For 10 crystals of four elements, we collect here the elastic constant C13 and shear modulus as calculated with SevenNet-0+D3(BJ) using SevenNet.

<table>
<tr><th>crystal</th><th>structure</th><th>C13 (GPa)</th><th>shear modulus (GPa)</th></tr>
<tr><td>Y4HfGe3O14</td><td>R-3m</td><td>140.87</td><td>91.5</td></tr>
<tr><td>Sc4Zr2TiO12</td><td>R-3</td><td>131.33</td><td>83.2</td></tr>
<tr><td>Mg4ZnCdO6</td><td>P-3m1</td><td>93.86</td><td>74.5</td></tr>
<tr><td>Zn2SiSnO6</td><td>R3</td><td>89.29</td><td>40.9</td></tr>
<tr><td>Al2Ga2SbAs3</td><td>R3m</td><td>40.33</td><td>22.6</td></tr>
<tr><td>BiSbTeSe2</td><td>R3m</td><td>35.45</td><td>14.9</td></tr>
<tr><td>InCdBiTe</td><td>R3m</td><td>32.17</td><td>8.4</td></tr>
<tr><td>In2Sb2Te5Se</td><td>R3m</td><td>32.04</td><td>7.2</td></tr>
<tr><td>NaBiAsBr</td><td>R3m</td><td>19.89</td><td>11.0</td></tr>
<tr><td>K3NaS2O8</td><td>P-3m1</td><td>15.32</td><td>21.0</td></tr>
</table>

The elastic constant C13 spans from 15.32 GPa for K3NaS2O8 up to 140.87 GPa for Y4HfGe3O14. The elastic constant C13 and the shear modulus tend to rise together, with a higher elastic constant C13 generally accompanied by a higher shear modulus.

Still, there are departures from the trend, such as InCdBiTe and K3NaS2O8. Here InCdBiTe has the higher elastic constant C13, at 32.17 GPa against 15.32 GPa, while its shear modulus is lower, at 8.4 GPa against 21.0 GPa. Taken as a group, the 5 crystals that contain oxygen show a mean elastic constant C13 of 94.13 GPa. For the remaining crystals the mean is 31.98 GPa.